# Calculated band gaps of crystals that contain sulfur

This table holds calculated values for 17 crystals that contain sulfur. It gives their band gaps. PBEsol+SOC in VASP was used. Relaxation of the structures was done earlier, with r2SCAN. The column for mean atomic mass follows directly from each formula.

| crystal | structure | band gap (eV) | mean atomic mass (u) |
|---|---|---|---|
| ZrMoS4 | Cmmm | 0.00 | 52.6 |
| Na2Al2SeS3 | C2 | 3.23 | 34.4 |
| InS | Pnnm | 1.35 | 73.4 |
| Cu2HgSiS4 | I-42m | 0.39 | 60.5 |
| TaS | NiAs type | 0.00 | 106.5 |
| YAgS2 | P3m1 | 2.01 | 65.2 |
| MoPbS4 | Cmmm | 0.00 | 71.9 |
| AlS | Pnnm | 1.71 | 29.5 |
| GaS | Pnnm | 1.73 | 50.9 |
| RbCr5S8 | C2/m | 0.23 | 43.0 |
| TlFeAg2S4 | I-4 | 0.00 | 75.5 |
| Al2Ag2SeS3 | C2 | 1.63 | 55.6 |
| Ge2TeS | Cm | 0.17 | 76.2 |
| CoS | NiAs type | 0.00 | 45.5 |
| Al2Au2SeS3 | C2 | 1.65 | 77.9 |
| TiS | NiAs type | 0.00 | 40.0 |
| Cu2HgSiSe2S2 | Fmm2 | 0.29 | 72.2 |

Consider AlS 1.71 eV, GaS 1.73 eV, InS 1.35 eV. One element goes down a group from each crystal to the next. The band gap does not change in one direction. Knowing the band gap does not help to predict the mean atomic mass in this set. Mean band gap of the 4 crystals that contain aluminium: 2.05 eV. Mean band gap of the others: 0.47 eV.